Band gap and ionisation energy across films with (100) faces that contain oxygen, as calculated

Each of the 12 films with (100) faces that contain oxygen in this table has its band gap and ionisation energy from an LDA calculation run in the unnamed code.

```
crystal         crystal structure    film  band gap (eV)  ionisation energy (eV)
SiO2(100)                  rutile   8.4 Å           4.81                    8.91
HfO2(100)                P4_2/nmc  14.1 Å           3.71                    5.96
TiO2(100)                    C2/m   5.8 Å           3.36                    8.27
SiGeN2O(100)                 P2_1  14.3 Å           3.13                    7.02
Sr2ZrTiO6(100)               I4/m  11.1 Å           3.06                    6.48
Sr2HfSnO6(100)               I4/m   5.6 Å           3.00                    5.70
ZrSi3O8(100)                 Cmmm   8.9 Å           1.95                    7.03
CeO2(100)                I4_1/amd   8.5 Å           1.72                    5.51
BaBiClO2(100)                Cmcm   8.7 Å           1.67                    4.92
ZrTi3O8(100)                 Cmmm   9.7 Å           1.56                    7.62
Bi2SeO2(100)               I4/mmm   7.7 Å           1.37                    5.05
YBiTeO2(100)                 I4mm   7.8 Å           1.22                    4.15
```

Of all the crystals listed, SiO2(100) has the largest band gap (4.81 eV) and YBiTeO2(100) the smallest band gap (1.22 eV). As a rule, though not without exceptions, the band gap is larger where the ionisation energy is higher. The rule does not hold for every pair. ZrTi3O8(100) has a higher ionisation energy than HfO2(100) (7.62 eV against 5.96 eV), yet a smaller band gap (1.56 eV against 3.71 eV). A mean band gap of 1.42 eV for the 3 crystals that contain bismuth stands against 2.92 eV for all the others.